**Table of formation energy, mean nearest-neighbour distance and maximum atomic spin moment, crystals that contain vanadium**

The table gives formation energy, mean nearest-neighbour distance and maximum atomic spin moment of 8 crystals that contain vanadium. These are calculated values, obtained with r2SCAN in VASP.

```
crystal       structure  formation energy (eV/atom)  mean nearest-neighbour distance (Å)  max. spin moment of an atom (μB)
VAg3         Cu3Au type                      0.2586                               2.9041                              2.80
Zr3VRuMoSi3          Pm                     −0.8141                               2.5992                              1.80
Zr2HfVN4           C2/m                     −1.8227                               2.2124                              1.98
LiVPO5             Pnma                     −2.6354                               1.6258                              1.01
TiVO4            Pmc2_1                     −2.9521                               1.7940                              1.02
TiVO4              Pnc2                     −2.9843                               1.8752                              1.02
HfVO4             P-4m2                     −3.0975                               1.9689                              1.09
VF3                R-3c                     −3.2853                               1.9414                              1.88
```

The maximum atomic spin moment of VAg3 is the largest in the set (2.80 μB). The maximum atomic spin moment of LiVPO5 is the smallest (1.01 μB). In most cases, a larger mean nearest-neighbour distance goes with a larger maximum atomic spin moment. Zr3VRuMoSi3 and Zr2HfVN4 go against this. Zr3VRuMoSi3 has the larger mean nearest-neighbour distance (2.5992 Å against 2.2124 Å), yet its maximum atomic spin moment is smaller: 1.80 μB against 1.98 μB. HfVO4 (1.9689 Å) and VF3 (1.9414 Å) are close in mean nearest-neighbour distance. Their maximum atomic spin moment values, 1.09 μB and 1.88 μB, are well apart. For crystals that contain oxygen (4 of them), the average maximum atomic spin moment is 1.04 μB. For the others it is 2.11 μB.